### Crystals of space group Fmm2 that contain phosphorus, lattice parameter a, band gap and lattice parameter b

The table lists the lattice parameter a, band gap and lattice parameter b of 8 crystals of space group Fmm2 that contain phosphorus, calculated with PBE in SIESTA.

| crystal | a (Å) | band gap (eV) | b (Å) |
|---|---|---|---|
| CuPd5As2P2 | 7.75 | 0.000 | 8.5185 |
| Ga4In4SbAs5P2 | 8.46 | 0.000 | 8.4626 |
| Cu3AsP2Cl2 | 6.62 | 0.000 | 8.1684 |
| Ga4In4Sb5AsP2 | 8.75 | 0.000 | 8.8123 |
| Na3VP2Cl2 | 8.69 | 0.578 | 8.9276 |
| K2Zr2Au2PN3 | 7.08 | 0.710 | 8.8490 |
| Al2GaIn5P8 | 8.22 | 1.142 | 8.2158 |
| Li3PSe2S2 | 8.18 | 2.270 | 8.2608 |

Of the crystals in the table, 4 contain arsenic. Their mean band gap is 0.000 eV, against 1.175 eV for the remaining ones. In this table, the band gap and the lattice parameter a show no clear relation.

Band gaps calculated with PBE are usually smaller than measured ones.